### Fermi velocity, volume per atom and density of crystals of space group Cmmm

Using the unnamed code with HSE06, we obtained the Fermi velocity, volume per atom and density of 15 crystals of space group Cmmm, listed in the table below.

```
crystal  mean Fermi velocity (×10⁵ m/s)  volume per atom (Å³)  density (g/cm³)
NbMo                                8.4                  16.4             9.54
Hf2TiN                              4.4                  16.4            10.59
TiW                                 4.8                  16.0            12.05
VW                                  6.1                  14.5            13.48
HfW2N                               4.2                  14.6            15.98
Nb2CuRu                             5.9                  15.2             9.54
NbRu                                5.2                  15.5            10.36
IrW                                 4.8                  14.9            20.92
Ba3Ni                               3.2                  50.7             3.85
TaNb                                6.1                  17.9            12.67
TaRu                                5.4                  15.6            14.98
CuRuMo2                             6.1                  13.9            10.63
RuW                                 6.0                  14.6            16.17
Ba3Cu                               2.8                  56.8             3.47
Ba3Co                               4.0                  48.3             4.05
```

The density and the volume per atom tend to move in opposite directions. Where the density is higher, the volume per atom is mostly smaller. TaNb and Nb2CuRu go against this tendency. TaNb has the higher density (12.67 g/cm³ against 9.54 g/cm³), yet its volume per atom, 17.9 Å³, is larger than that of Nb2CuRu, 15.2 Å³. TaNb is denser than Nb2CuRu although its volume per atom is larger. The reason is that its atoms are heavier on average: 136.9 u against 87.6 u. The mean density is 3.79 g/cm³ for the 3 crystals that contain barium and 13.08 g/cm³ for the remaining ones. The density spans from 3.47 g/cm³ for Ba3Cu to 20.92 g/cm³ for IrW.